Set: 10 crystals that contain niobium. Quantities: entropy at 298 K, elastic constant C12 and volume per atom. Source: PBEsol calculations in VASP.

| crystal | structure | entropy at 298 K (J/(K·mol of atoms)) | C12 (GPa) | volume per atom (Å³) |
|---|---|---|---|---|
| Ta2NbN3 | P-6m2 | 16 | 216.72 | 10.65 |
| TiNbC | R3m | 20 | 134.96 | 13.34 |
| Ba2NbAlO6 | Fm-3m | 20 | 122.65 | 12.48 |
| Hf2NbC2N | I4mm | 20 | 212.01 | 11.52 |
| NbAlRu2 | Heusler | 26 | 160.36 | 14.35 |
| NbCo2Ir | P4/mmm | 30 | 240.12 | 12.65 |
| NbRuSb | half-Heusler | 30 | 138.00 | 19.12 |
| TaNbMo2 | Heusler | 30 | 157.90 | 16.31 |
| TiNbMo2 | Heusler | 31 | 155.46 | 15.78 |
| TiNbRu6 | P4/mmm | 34 | 218.54 | 14.02 |

Top of the range in entropy at 298 K: TiNbRu6, 34 J/(K·mol of atoms). Bottom: Ta2NbN3, 16 J/(K·mol of atoms). In most cases, where the entropy at 298 K is higher, the volume per atom is larger. Not all pairs follow the trend. TiNbRu6 has a higher entropy at 298 K than NbRuSb (34 J/(K·mol of atoms) vs. 30 J/(K·mol of atoms)). Its volume per atom is smaller, though: 14.02 Å³ vs. 19.12 Å³.